Below are minimum optical phonon frequency and shear modulus of 17 crystals of space group Pm, all computed with PBEsol using the unnamed code.

| crystal | min. optical phonon at Γ (cm⁻¹) | shear modulus (GPa) |
|---|---|---|
| HfTi2WSi4 | 113.7 | 100 |
| Sc4AlInN6 | 135.7 | 139 |
| Al2Ga4SbAs5 | 48.4 | 38 |
| Sc4GaInN6 | 92.5 | 117 |
| CoNi3Si3Ge | 138.6 | 80 |
| Pt4Si3Ge | 19.4 | 69 |
| HfTi2NiSi4 | 93.5 | 58 |
| In2AsP | 40.0 | 29 |
| Ni4Si3Ge | 137.7 | 84 |
| HfSi7C8 | 90.6 | 126 |
| CoNi3Si2Ge2 | 125.3 | 74 |
| MgScGaSnN4 | 100.2 | 57 |
| Al6Sb3As2P | 47.9 | 34 |
| HfSi4GeN8 | 67.7 | 39 |
| PdPt3TeO3 | 34.8 | 15 |
| Ni3PdSi4 | 134.1 | 83 |
| Cd4TeSe2S | 28.5 | 15 |

Broadly, a crystal with a higher shear modulus also has a higher minimum optical phonon frequency. This does not hold for HfSi7C8 and CoNi3Si3Ge. Although HfSi7C8 has the higher shear modulus (126 GPa against 80 GPa), its minimum optical phonon frequency of 90.6 cm⁻¹ is lower than the 138.6 cm⁻¹ of CoNi3Si3Ge.